Densities of states near the Fermi level of crystals of space group R-3c

The table below lists the densities of states near the Fermi level of 6 crystals of space group R-3c, which I calculated with SCAN in VASP. The crystal structures were relaxed beforehand with PBEsol. The mean atomic mass in the table is not a calculated result. It follows directly from the chemical formula.

<table>
<tr><th>crystal</th><th>mean atomic mass (u)</th><th>DOS within 0.2 eV of the Fermi level (states/eV per atom)</th></tr>
<tr><td>LuWAs3</td><td>117</td><td>0.587</td></tr>
<tr><td>Li2I3</td><td>79</td><td>0.941</td></tr>
<tr><td>Ru2O3</td><td>50</td><td>0.471</td></tr>
<tr><td>LaNiO3</td><td>49</td><td>0.294</td></tr>
<tr><td>LaFeO3</td><td>49</td><td>0.309</td></tr>
<tr><td>LaTiO3</td><td>47</td><td>0.448</td></tr>
</table>

Of all entries, Li2I3 shows the highest density of states near the Fermi level (0.941 states/eV per atom), while LaNiO3 shows the lowest density of states near the Fermi level (0.294 states/eV per atom). Density of states near the Fermi level and mean atomic mass broadly move together. Most crystals with a higher density of states near the Fermi level also have a higher mean atomic mass.

I find that LaTiO3 and LaNiO3 break the tendency. LaTiO3 has the higher density of states near the Fermi level (0.448 states/eV per atom to 0.294 states/eV per atom), while its mean atomic mass, 47 u, is lower than that of LaNiO3, 49 u. Averaged over the 3 crystals that contain lanthanum, the density of states near the Fermi level is 0.350 states/eV per atom, against 0.666 states/eV per atom for the rest.